Surface energy and work function of films with (11-20) faces

Each row gives one of 16 films with (11-20) faces. The columns hold the surface energy and work function, as calculated with PBEsol in Quantum ESPRESSO 7.5.

| crystal | crystal structure | film | surface energy (J/m²) | work function (eV) |
|---|---|---|---|---|
| BeSiP2(11-20) | R3m | 5.4 Å | 1.1 | 5.6 |
| S(11-20) | Pm-3m | 5.3 Å | 0.2 | 5.2 |
| Ni3Ge2(11-20) | P-6m2 | 5.8 Å | 1.5 | 4.8 |
| NiTeSe(11-20) | P3m1 | 7.4 Å | 0.8 | 4.8 |
| PdTe2(11-20) | CdI2 type | 8.1 Å | 0.8 | 4.7 |
| IrRu(11-20) | R-3m | 6.7 Å | 3.4 | 4.6 |
| CoRu(11-20) | R-3m | 3.9 Å | 3.1 | 4.5 |
| NiBi(11-20) | NiAs type | 6.2 Å | 1.0 | 4.4 |
| MoN(11-20) | WC type | 8.5 Å | 2.2 | 4.4 |
| Pb2TeS(11-20) | R-3m | 6.5 Å | 0.6 | 4.4 |
| RuMo(11-20) | WC type | 4.1 Å | 3.0 | 4.2 |
| ZrNbN2(11-20) | P-6m2 | 7.6 Å | 2.7 | 3.9 |
| NbVCO(11-20) | R3m | 7.6 Å | 2.7 | 3.8 |
| Nb2AlC(11-20) | P6_3/mmc | 4.6 Å | 2.8 | 3.7 |
| Y2In(11-20) | P6_3/mmc | 5.3 Å | 1.0 | 3.3 |
| BaSi2(11-20) | P6/mmm | 12.3 Å | 0.5 | 3.1 |

BeSiP2(11-20) has the largest work function in the table, at 5.6 eV. BaSi2(11-20) has the smallest, at 3.1 eV. The work function and the surface energy show no clear relation in this table. Averaged over the 3 crystals that contain niobium, the work function is 3.8 eV. Averaged over all others, it is 4.5 eV.